# Crystals that contain zirconium, with computed Poisson's ratio, bulk modulus and maximum zone-centre phonon frequency without LO shift

For 13 crystals that contain zirconium, the Poisson's ratio, bulk modulus and maximum zone-centre phonon frequency without LO shift were calculated with MACE-MPA-0+D3(BJ), using MACE, and the results are collected in the following table.

```
crystal                    Poisson's ratio  bulk modulus (GPa)  max. phonon at Γ, no LO shift (cm⁻¹)
ZrTi2S6 (P-3m1)                     0.2553               43.24                                 354.1
BaZrO3 (cubic perovskite)           0.2603              156.27                                 497.8
SrZrO3 (cubic perovskite)           0.2640              161.86                                 572.4
ZrHfCl8 (P2)                        0.2707               13.56                                 388.2
Ba2ZrPbO6 (P4/mmm)                  0.2722              131.65                                 697.5
Sr2ZrPbO6 (P4/mmm)                  0.2759              136.90                                 746.4
Zr5SeS9 (P3m1)                      0.2786               45.14                                 316.7
Zr3Si3N8 (R3)                       0.2918              145.73                                 722.8
ZrHfSn2S8 (C2/m)                    0.2926               52.59                                 333.4
ZrTiSe2S2 (P3m1)                    0.3015               44.11                                 324.4
ZrPtSe2S2 (Pm)                      0.3099               48.94                                 347.6
Zr2HfSiO8 (C222)                    0.3786              183.35                                 813.3
Zr2HfSiO8 (I-4)                     0.4287              214.24                                 783.3
```

Of the crystals listed, Zr2HfSiO8 (C222) has the highest maximum zone-centre phonon frequency without LO shift (813.3 cm⁻¹), while Zr5SeS9 has the lowest maximum zone-centre phonon frequency without LO shift (316.7 cm⁻¹). If the crystals are compared pairwise, the one with the higher maximum zone-centre phonon frequency without LO shift mostly also has the higher bulk modulus.

The trend does not hold for ZrHfCl8 and Zr5SeS9: although ZrHfCl8 has the higher maximum zone-centre phonon frequency without LO shift of the two (388.2 cm⁻¹ against 316.7 cm⁻¹), its bulk modulus of 13.56 GPa is lower than the 45.14 GPa of Zr5SeS9. A mean maximum zone-centre phonon frequency without LO shift of 335.2 cm⁻¹ is obtained for the 5 crystals that contain sulfur, and one of 652.7 cm⁻¹ for the rest.